## Crystals that contain aluminium, effective electron mass and minimum direct gap

The table below lists effective electron mass and minimum direct gap for 10 crystals that contain aluminium, all calculated with PBEsol+D3(BJ) in GPAW 26.7.0. The structures used here were relaxed with PBE first. Whether all of these crystals can be made is not something these calculations tell us, and some of them exist only on paper.

| crystal | electron mass (mₑ) | minimum direct gap (eV) |
|---|---|---|
| AlGa2InO6 (Cm) | 0.243 | 2.1 |
| AlGaIn2O6 (P-6m2) | 0.215 | 1.8 |
| AlInP2 (P-4m2) | 0.154 | 1.5 |
| AlGa2AsP2 (P3m1) | 0.137 | 1.2 |
| AlGa2InS6 (Cm) | 0.178 | 1.0 |
| GaAl3As4 (Pm) | 0.099 | 1.0 |
| Al3SbAs2 (Cm) | 0.090 | 0.6 |
| Al2In2SbAs2P (C2) | 0.048 | 0.5 |
| AlGa2InSe6 (Cm) | 0.158 | 0.4 |
| Al2SbAs (R3m) | 0.079 | 0.3 |

Of all crystals in the table, AlGa2InO6 has the largest effective electron mass (0.243 mₑ) and Al2In2SbAs2P the smallest effective electron mass (0.048 mₑ). Minimum direct gap and effective electron mass tend to go up together here: where the minimum direct gap is larger, the effective electron mass is mostly larger as well. GaAl3As4 and AlGa2InSe6 don't fit this. The minimum direct gap of GaAl3As4 is larger (1.0 eV vs. 0.4 eV), but its effective electron mass of 0.099 mₑ is smaller than the 0.158 mₑ of AlGa2InSe6. Where only one element changes down a group, the effective electron mass goes down every time: AlGa2InO6 0.243 mₑ, AlGa2InS6 0.178 mₑ, AlGa2InSe6 0.158 mₑ. On average, the effective electron mass is 0.091 mₑ for the 5 crystals that contain arsenic and 0.190 mₑ for the others.